Crystals that contain silicon, calculated extinction coefficient at 193 nm, extinction coefficient at 589 nm and onset of strong absorption

The table lists extinction coefficient at 193 nm, extinction coefficient at 589 nm and onset of strong absorption for 19 crystals that contain silicon, calculated with r2SCAN (shifted to the HSE06 gap) in VASP 6.6.1.

| crystal | extinction coefficient at 193 nm | extinction coefficient at 589 nm | onset of absorption above 10 per μm (eV) |
|---|---|---|---|
| WSi2 (P6_222) | 3.79 | 1.481 | 1.501 |
| MoSi2 (P6_222) | 3.79 | 1.397 | 1.683 |
| Mo3Si4Ge2 (C2) | 3.63 | 2.121 | 1.520 |
| Mo3SiGe5 (C2) | 3.59 | 2.862 | 1.230 |
| ZnBeSi2As4 (I-42m) | 2.94 | 0.198 | 2.650 |
| CdSiAs2 (I-42d) | 2.56 | 0.172 | 2.466 |
| Mg2Si (antifluorite) | 2.35 | 0.011 | 2.544 |
| CaAg2SiS4 (I222) | 1.60 | 0.006 | 3.400 |
| Ca3SiO (Pm-3m) | 1.58 | 1.330 | 0.719 |
| Ca12SiSn3O4 (Im-3m) | 1.58 | 1.456 | 0.650 |
| Ca12Si3SnO4 (Im-3m) | 1.51 | 1.392 | 0.692 |
| Ca6SiSnO2 (P4/mmm) | 1.51 | 1.417 | 0.665 |
| CaAgAuSiS4 (C2) | 1.48 | 0.001 | 3.554 |
| Ca2AgAu3Si2S8 (P2) | 1.44 | 0.003 | 3.515 |
| CaAu2SiS4 (I222) | 1.41 | 0.000 | 3.440 |
| Si2PN3 (P2_1) | 1.36 | 0.000 | 3.837 |
| Si3Sn3N8 (Pm) | 0.67 | 0.000 | 4.355 |
| Sr2SiGeO6 (Pmma) | 0.13 | 0.000 | 6.723 |
| ZnSiO3 (R3c) | 0.02 | 0.000 | 7.273 |

Extinction coefficient at 193 nm barely separates CaAg2SiS4 from Ca12SiSn3O4 (1.60, 1.58). Extinction coefficient at 589 nm does: 0.006 against 1.456. By and large, the crystals with the higher extinction coefficient at 193 nm are also those with the higher extinction coefficient at 589 nm. Compare CdSiAs2 with Ca6SiSnO2. With 2.56, CdSiAs2 has the higher extinction coefficient at 193 nm (against 1.51), yet its extinction coefficient at 589 nm of 0.172 is lower than the 1.417 of Ca6SiSnO2. ZnBeSi2As4 and Ca12SiSn3O4 are another exception. ZnBeSi2As4 has the higher extinction coefficient at 193 nm (2.94 against 1.58), yet its extinction coefficient at 589 nm is lower than that of Ca12SiSn3O4 (0.198 against 1.456). Averaged over the 3 crystals that contain molybdenum, the extinction coefficient at 193 nm is 3.67. Over the remaining crystals it is 1.62.